**Table: transverse speed of sound, basal-plane product of resistivity and mean free path, phonon-limited resistivity at 300 K and Drude plasma energy of crystals that contain molybdenum**

Listed below are the transverse speed of sound, basal-plane product of resistivity and mean free path, phonon-limited resistivity at 300 K and Drude plasma energy of 16 crystals that contain molybdenum, as calculated with PBEsol in the unnamed code.

| crystal | transverse speed of sound (km/s) | basal-plane product of resistivity and mean free path (×10⁻¹⁶ Ω m²) | resistivity from phonons at 300 K (μΩ cm) | Drude plasma energy (eV) |
|---|---|---|---|---|
| HfMoCO (P3m1) | 3.37 | 16.6 | 61 | 2.47 |
| VMoC (I-4m2) | 4.18 | 8.7 | 44 | 3.72 |
| TaMoN (P3m1) | 2.84 | 7.4 | 33 | 6.65 |
| TaWMoN3 (R3) | 3.85 | 7.7 | 25 | 6.25 |
| TaNbMoP3 (P3m1) | 3.97 | 16.4 | 24 | 3.49 |
| Ti2GaMo (P4/mmm) | 2.95 | 10.3 | 24 | 4.23 |
| TiNbMoC2 (R3m) | 4.36 | 14.7 | 20 | 4.11 |
| TaWMoP3 (P3m1) | 3.63 | 13.9 | 18 | 4.57 |
| Mo2SiP (P-6m2) | 4.25 | 12.9 | 17 | 4.30 |
| Cu2RuMo (P4/mmm) | 2.72 | 5.4 | 16 | 5.98 |
| Rh5Mo (P-62m) | 3.35 | 10.1 | 16 | 5.30 |
| Ru2WMo (P4/mmm) | 3.08 | 4.0 | 13 | 8.71 |
| TiCuMo (P4/nmm) | 3.26 | 9.9 | 13 | 4.64 |
| TiMo2 (I4/mmm) | 3.30 | 6.0 | 8 | 6.38 |
| Ta2NbMo3 (P4/mmm) | 2.68 | 6.6 | 4 | 7.93 |
| NbMo3 (P4/mmm) | 3.34 | 7.4 | 4 | 7.75 |

The transverse speed of sound is highest for TiNbMoC2 (4.36 km/s) and lowest for Ta2NbMo3 (2.68 km/s). Crystals with a higher transverse speed of sound mostly have a larger basal-plane product of resistivity and mean free path as well.

This does not hold for VMoC and HfMoCO. The transverse speed of sound of VMoC is higher (4.18 km/s against 3.37 km/s), but its basal-plane product of resistivity and mean free path of 8.7 ×10⁻¹⁶ Ω m² is smaller than the 16.6 ×10⁻¹⁶ Ω m² of HfMoCO. Likewise, TaWMoN3 does not follow the tendency when set beside Ti2GaMo. Its transverse speed of sound (3.85 km/s) is higher than that of Ti2GaMo (2.95 km/s), while its basal-plane product of resistivity and mean free path (7.7 ×10⁻¹⁶ Ω m²) is smaller than that of Ti2GaMo (10.3 ×10⁻¹⁶ Ω m²). Among the entries, 3 crystals contain carbon. Their transverse speed of sound averages 3.97 km/s, and that of the other crystals 3.32 km/s. Bear in mind that some of these crystals exist only on paper, and calculations like these don't show which ones can be made.